**Table of maximum zone-centre phonon frequency without LO shift, minimum optical phonon frequency and volume per atom for crystals of four elements**

For 14 crystals of four elements, the maximum zone-centre phonon frequency without LO shift, minimum optical phonon frequency and volume per atom were calculated with SevenNet-l3i5 using SevenNet 0.13.0, and the results are given in the following table. The column of mean atomic mass followed from the formula alone and was not part of the calculated results.

```
crystal      structure  max. phonon at Γ, no LO shift (cm⁻¹)  min. optical phonon at Γ (cm⁻¹)  volume per atom (Å³)  mean atomic mass (u)
Li3NbTe3S          R3m                                   444                               34                 32.68                    66
LaZrNO2           Pmma                                   846                             −227                 14.81                    55
Na2LiCuSe2       P-6m2                                   424                               49                 20.27                    46
ZnCdTeSe          P3m1                                   175                               38                 29.82                    96
InAgSnO4        Pmc2_1                                   599                              −52                 13.82                    58
Sc2Co2N3Cl3      P-6m2                                   722                             −153                 15.76                    36
Co3RuSi3Ge          R3                                   399                              128                 11.85                    54
LaLuTa2O8           P2                                   780                               39                 13.28                    67
Zr2HfTaO8         Amm2                                   598                              −34                 11.37                    56
Sr2ZrTiO6         Pmna                                   843                             −229                 13.38                    41
SrTiAl2O6       P4/mmm                                   984                             −370                 10.00                    29
La2TiGaS6        Fm-3m                                   423                             −167                 21.25                    59
NaNbSb2O6         P4mm                                   848                             −156                 15.92                    46
SrTiAl2O6          R32                                   805                             −317                 10.29                    29
```

No crystal in the table exceeded SrTiAl2O6 (P4/mmm) in maximum zone-centre phonon frequency without LO shift (984 cm⁻¹), and none fell below ZnCdTeSe (175 cm⁻¹). A lower minimum optical phonon frequency was usually found in the crystals whose maximum zone-centre phonon frequency without LO shift was higher. One exception was LaLuTa2O8, whose maximum zone-centre phonon frequency without LO shift of 780 cm⁻¹ was higher than the 423 cm⁻¹ of La2TiGaS6, while its minimum optical phonon frequency, 39 cm⁻¹, was higher than that of La2TiGaS6, −167 cm⁻¹. The minimum optical phonon frequency of Na2LiCuSe2 was 49 cm⁻¹ and that of La2TiGaS6 was −167 cm⁻¹, a clear difference, while their maximum zone-centre phonon frequency without LO shift was nearly equal at 424 cm⁻¹ and 423 cm⁻¹. The 8 crystals that contain oxygen had a mean maximum zone-centre phonon frequency without LO shift of 788 cm⁻¹, compared with 431 cm⁻¹ for the others.

The phonon frequencies were listed in the table with imaginary modes given as negative numbers. Any such mode showed that the structure was not stable in this form.